Calculated minimum optical phonon frequency and elastic constant C12 of crystals of two elements

Calculations with EAM in LAMMPS 22 Jul 2025 give the minimum optical phonon frequency and elastic constant C12 of the 18 crystals of two elements collected in the table.

| crystal | structure | min. optical phonon at Γ (cm⁻¹) | C12 (GPa) |
|---|---|---|---|
| Ni2Au | I4/mmm | 147 | 139.3 |
| Ag2Au7 | P-31m | 46 | 132.4 |
| NiPd | I4_1/amd | 151 | 147.1 |
| Pd2Pt3 | I4/mmm | 66 | 192.8 |
| Co3Cu5 | P-6m2 | -80 | 150.3 |
| Ag2Pd7 | P-31m | 68 | 143.4 |
| Ta6Co7 | R-3m | 51 | 139.6 |
| Ta8Au | I4/mmm | 60 | 150.1 |
| NiAg3 | P-6m2 | 53 | 97.1 |
| Ti3Co4 | I4/mmm | 103 | 129.4 |
| Al5Co | R-3c | -86 | 105.3 |
| Ta7W | Im-3m | 77 | 168.2 |
| CoCu2 | fluorite | 181 | 121.8 |
| CoPt | WC type | 123 | 225.5 |
| Ti3Ta2 | P3m1 | 11 | 338.7 |
| AuPd3 | Cu3Au type | 111 | 166.4 |
| Ta3Mo2 | R-3m | 117 | 160.1 |
| Pd2Pt3 | R-3m | 43 | 232.7 |

In this table, elastic constant C12 and minimum optical phonon frequency show no clear relation to each other. Of all the crystals listed, CoCu2 has the highest minimum optical phonon frequency (181 cm⁻¹) and Al5Co the lowest (-86 cm⁻¹). Compare Co3Cu5 and Ta8Au. Their elastic constant C12 is almost equal, at 150.3 GPa and 150.1 GPa, whereas the minimum optical phonon frequency is -80 cm⁻¹ for the one and 60 cm⁻¹ for the other.

A negative entry in this table of phonon frequencies should be read as an imaginary frequency, and it indicates that the structure is unstable in this form.